The following table collects the Debye temperature and longitudinal speed of sound for 11 crystals of four elements. Every entry comes from a calculation with SevenNet-l3i5 in SevenNet.

```
crystal       structure  elastic Debye temperature (K)  longitudinal speed of sound (km/s)
Y3GaCu4O8          C2/m                            351                                5.57
Sr2SiGeO6        P4/mmm                            671                                7.65
Ni2PdPtGe4           Pm                            260                                4.39
Ag2Sb2Te3Se      I4/mmm                            175                                3.36
EuAl9CoPd         P-6m2                            305                                5.22
Ba3Zr2Nb2O12       R-3m                            538                                7.06
BaSrTi2S6        P4/mmm                            342                                5.70
Fe3Rh3SiGe2         P-6                            306                                5.15
Ba2ZrRuO6        P4/mmm                            488                                6.38
Fe2Co5NiPt8       I-42m                            258                                4.32
Ca2TiRuO6        P4/mmm                            588                                7.79
```

Of all the crystals listed, Sr2SiGeO6 has the highest Debye temperature, 671 K, while Ag2Sb2Te3Se has the lowest, 175 K. As a rule, Debye temperature and longitudinal speed of sound move together in this table. A higher Debye temperature tends to come with a higher longitudinal speed of sound, though not in every case. An exception appears with Y3GaCu4O8 and BaSrTi2S6. Although Y3GaCu4O8 has the higher Debye temperature (351 K against 342 K), its longitudinal speed of sound of 5.57 km/s is lower than the 5.70 km/s of BaSrTi2S6. Splitting the table helps here. The 5 crystals that contain oxygen average 527 K in Debye temperature, while the rest average 274 K.